# A comparison of volume per atom and density across crystals that contain silicon

For 8 crystals that contain silicon, the volume per atom and density were calculated with revTPSS, using VASP, and the results are collected in the following table. Unlike the other quantities, the mean atomic mass is not calculated but derived from the chemical formula.

```
crystal,structure,volume per atom (Å³),density (g/cm³),mean atomic mass (u)
SiO2,R32,16.308,2.04,20.0
CaSi2,P4_132,21.341,2.50,32.1
SiC,P6_3mc,10.335,3.22,20.0
SrSi2,P4_132,23.143,3.44,47.9
Si3CO8,C2/m,7.719,4.02,18.7
SiSn7,P-43m,32.914,5.42,107.4
VMo4Si10,I4/mmm,13.121,6.04,47.7
TaV4Si3,I4/mcm,13.466,7.23,58.6
```

- Of the crystals listed, SiSn7 has the largest volume per atom, at 32.914 Å³, and Si3CO8 the smallest volume per atom, at 7.719 Å³.
- In general, the mean atomic mass increases with the volume per atom, although the correspondence is not strict.
- One departure concerns SiO2 and VMo4Si10. With a volume per atom of 16.308 Å³, SiO2 exceeds VMo4Si10 (13.121 Å³), while its mean atomic mass, at 20.0 u, is lower than that of VMo4Si10, at 47.7 u.
- Another such case is that of CaSi2 and TaV4Si3. The volume per atom of CaSi2, 21.341 Å³, is larger than that of TaV4Si3, 13.466 Å³, whereas the mean atomic mass of CaSi2 (32.1 u) is lower than that of TaV4Si3 (58.6 u).